The work function, mean nearest-neighbour distance, surface energy and density of states near the Fermi level of 8 films with (0001) faces are given in the table below. None of these values is measured: each was calculated with LDA in Quantum ESPRESSO.

\begin{tabular}{lrrrrrr}
\hline
crystal & crystal structure & film & work function (eV) & mean nearest-neighbour distance (Å) & surface energy (J/m²) & DOS within 0.2 eV of the Fermi level (states/eV per atom) \\
\hline
Ru(0001) & hcp & 10.7 Å & 5.332 & 2.5687 & 3.2 & 1.125 \\
Ru3Mo(0001) & P6\_3/mmc & 6.4 Å & 5.200 & 2.5718 & 3.0 & 1.155 \\
Mo2P2O(0001) & R-3m & 6.2 Å & 5.051 & 2.0340 & 1.3 & 0.960 \\
AlCoW(0001) & P3\_112 & 4.3 Å & 4.783 & 2.4277 & 2.1 & 0.691 \\
Ti(0001) & hcp & 11.3 Å & 4.697 & 2.7128 & 2.2 & 1.355 \\
MnW3(0001) & R-3m & 3.6 Å & 4.603 & 2.3350 & 3.5 & 1.057 \\
LiHg3(0001) & P6\_3/mmc & 4.7 Å & 4.236 & 3.0147 & 0.6 & 0.416 \\
Ti2O3(0001) & R-3c & 4.6 Å & 3.635 & 1.8523 & 1.6 & 0.594 \\
\hline
\end{tabular}

The density of states near the Fermi level ranges from 0.416 states/eV per atom for LiHg3(0001) up to 1.355 states/eV per atom for Ti(0001). Broadly speaking, the density of states near the Fermi level and the surface energy rise together, though there are some exceptions. Ti(0001) goes against this. Its density of states near the Fermi level is higher than that of MnW3(0001) (1.355 states/eV per atom against 1.057 states/eV per atom), yet its surface energy is lower (2.2 J/m² against 3.5 J/m²).